## Data on band gap, maximum zone-centre phonon frequency without LO shift and minimum optical phonon frequency for crystals of space group P4mm that contain oxygen

Using GPAW with PBEsol, we calculated the band gap, maximum zone-centre phonon frequency without LO shift and minimum optical phonon frequency of 6 crystals of space group P4mm that contain oxygen, and the results are collected in the table.

```
crystal    band gap (eV)  max. phonon at Γ, no LO shift (cm⁻¹)  min. optical phonon at Γ (cm⁻¹)
SrTi2GeO6            1.2                                 790.4                            75.18
ZrSnO3               1.2                                 579.4                          −119.87
TiSnO3               0.9                                 765.3                            68.80
ZrSnPb2O6            2.3                                 763.0                           −78.34
SrMgTi2O6            2.2                                 799.9                           125.09
HfPbO3               2.1                                 576.7                           −61.37
```

Here, band gap and minimum optical phonon frequency show no consistent connection. Values of band gap range from 0.9 eV for TiSnO3 up to 2.3 eV for ZrSnPb2O6.

Usually, PBEsol gives band gaps smaller than those measured. Imaginary phonon frequencies are listed here as negative numbers. Where one appears, the structure is not stable in this form. These calculations leave open whether each crystal can be made. Some are known only on paper.